The table below gives the density and formation energy of 7 crystals of space group P4/mmm, all calculated with SevenNet-0 in SevenNet 0.13.0.

| crystal | density (g/cm³) | formation energy (eV/atom) |
|---|---|---|
| FePd | 9.8 | −0.071 |
| Ti4AlRu5 | 8.3 | −0.808 |
| Al3NiRu2 | 7.3 | −0.750 |
| HfTiSn2O6 | 7.0 | −2.325 |
| NbVC2 | 6.8 | −0.399 |
| Sr3ZrHf2O9 | 6.6 | −3.339 |
| LaYSc2O6 | 5.2 | −3.243 |

The density ranges from 5.2 g/cm³ for LaYSc2O6 to 9.8 g/cm³ for FePd. Crystals with a higher density tend to have a higher formation energy as well, although the relation is not strict.

Compared with NbVC2, Ti4AlRu5 has the higher density (8.3 g/cm³ against 6.8 g/cm³) and yet the lower formation energy (−0.808 eV/atom against −0.399 eV/atom). Among the entries, 3 crystals contain oxygen. Their mean density is 6.3 g/cm³, while that of the others is 8.1 g/cm³.